### Minimum direct gaps for crystals of space group Pmm2

The table lists minimum direct gaps for 9 crystals of space group Pmm2, calculated with r2SCAN in Quantum ESPRESSO. All crystal structures come from a prior relaxation with PBE+D3(BJ). Mean atomic masses are taken from the formulas, not from the calculations.

```
crystal,minimum direct gap (eV),mean atomic mass (u)
Hf2BrN2Cl,2.2,83
Zr2BrN2Cl,2.3,54
HfTiN2Cl2,1.3,54
Ti2BrN2Cl,1.0,40
ZrTiN2Cl2,1.4,40
Ti2BrN2F,1.0,37
AlB3P4,0.9,23
AlB3PN3,1.8,17
AlB3N4,3.3,14
```

Minimum direct gap ranges from 0.9 eV for AlB3P4 to 3.3 eV for AlB3N4. In this table, minimum direct gap does not follow mean atomic mass in any clear way. The series Ti2BrN2Cl 1.0 eV, Zr2BrN2Cl 2.3 eV, Hf2BrN2Cl 2.2 eV replaces one element by the next below it in its group. The minimum direct gap rises at some steps and falls at others. The 4 crystals that contain titanium have a mean minimum direct gap of 1.2 eV, the others one of 2.1 eV.